Table of outward shift of the neighbours, defect formation energy, maximum shift of a host atom and density of states near the Fermi level for point defects in crystals that contain titanium

Each row is one of 9 point defects in crystals that contain titanium. The columns give the outward shift of the neighbours, defect formation energy, maximum shift of a host atom and density of states near the Fermi level. These are calculated values, obtained with PBEsol in VASP 6.6.1.

```
crystal    crystal structure                                                 defect  mean outward shift of neighbours (Å)  defect formation energy (eV)  max. shift of a host atom (Å)  DOS within 0.4 eV of the Fermi level (states/eV per atom)
HfTiV2O8                Cmm2       Ti-on-V antisite (site 1 of 2), cell of 24 atoms                                  0.03                          -2.0                           0.05                                                      0.331
HfTiN                   Cmmm                    Ti-on-Hf antisite, cell of 24 atoms                                 -0.05                           0.1                           0.07                                                      0.493
Ti2AlMo              Heusler                    Mo-on-Ti antisite, cell of 32 atoms                                 -0.03                           0.4                           0.04                                                      0.661
SrTiSi2               Pmc2_1                           Sr vacancy, cell of 31 atoms                                 -0.09                           2.3                           0.41                                                      0.810
Ti5Re24                I-43m  Ti vacancy (next to 15 Re and 1 Ti), cell of 28 atoms                                 -0.03                           2.6                           0.13                                                      0.751
Ti4AlCdC2              P-6m2                           Al vacancy, cell of 31 atoms                                  0.00                           3.0                           0.03                                                      0.640
TiAlNi2              Heusler                           Al vacancy, cell of 31 atoms                                 -0.01                           3.4                           0.04                                                      0.787
HfTiCN                 I-4m2    N vacancy (next to 4 Hf and 2 Ti), cell of 31 atoms                                  0.05                           3.7                           0.07                                                      0.299
TiTaAlC                P-3m1                           Ta vacancy, cell of 31 atoms                                 -0.01                           4.1                           0.06                                                      0.380
```

The Sr vacancy in SrTiSi2 has the highest density of states near the Fermi level in the table, 0.810 states/eV per atom. The N vacancy in HfTiCN has the lowest density of states near the Fermi level, 0.299 states/eV per atom. In most cases, the density of states near the Fermi level is lower where the outward shift of the neighbours is larger. This is a tendency, not a rule. One exception is the Al vacancy in TiAlNi2. It has a larger outward shift of the neighbours than the Ti-on-Hf antisite in HfTiN (-0.01 Å against -0.05 Å), but its density of states near the Fermi level is higher (0.787 states/eV per atom against 0.493 states/eV per atom). The defects listed have no charge. Their energies use the pure elements as the source and sink of atoms.